### Density and volume per atom for a set of crystals of space group P-6m2 that contain molybdenum

This file holds density and volume per atom for 14 crystals of space group P-6m2 that contain molybdenum. The values come from PET-MAD-S 1.6 calculations run in UPET. Unlike the other values, the mean atomic mass does not come from the calculations. It is fixed by the formula.

| crystal | density (g/cm³) | volume per atom (Å³) | mean atomic mass (u) |
|---|---|---|---|
| WMoSb2 | 11.03 | 19.7 | 130.83 |
| La2MoGeN4 | 7.37 | 14.1 | 62.80 |
| Ru3Mo | 11.79 | 14.0 | 99.79 |
| TiRu6Mo | 11.12 | 14.0 | 93.78 |
| Ta5MoN6 | 14.11 | 10.6 | 90.40 |
| Nb2MoN3 | 8.44 | 10.6 | 53.96 |
| Hf2WMoN4 | 13.55 | 10.6 | 86.60 |
| ZrMo3N4 | 8.53 | 10.6 | 54.39 |
| HfMo3N4 | 10.49 | 10.3 | 65.30 |
| HfMo5N6 | 10.03 | 10.2 | 61.86 |
| NbMo3N4 | 8.86 | 10.2 | 54.60 |
| TiMo3N4 | 8.19 | 9.9 | 48.97 |
| TiVMo2N4 | 7.54 | 9.5 | 43.34 |
| VMoN2 | 7.79 | 9.3 | 43.73 |

As a rule of thumb, a larger volume per atom comes with a higher mean atomic mass in this table. Some crystals do not follow it. Compare La2MoGeN4 and Ta5MoN6. La2MoGeN4 has the larger volume per atom, 14.1 Å³ against 10.6 Å³. But its mean atomic mass is lower, 62.80 u against 90.40 u.

For the 11 crystals that contain nitrogen, the volume per atom averages 10.5 Å³. For the remaining crystals it averages 15.9 Å³. Going down the group for one element, the volume per atom changes direction along the way: TiMo3N4 9.9 Å³, ZrMo3N4 10.6 Å³, HfMo3N4 10.3 Å³.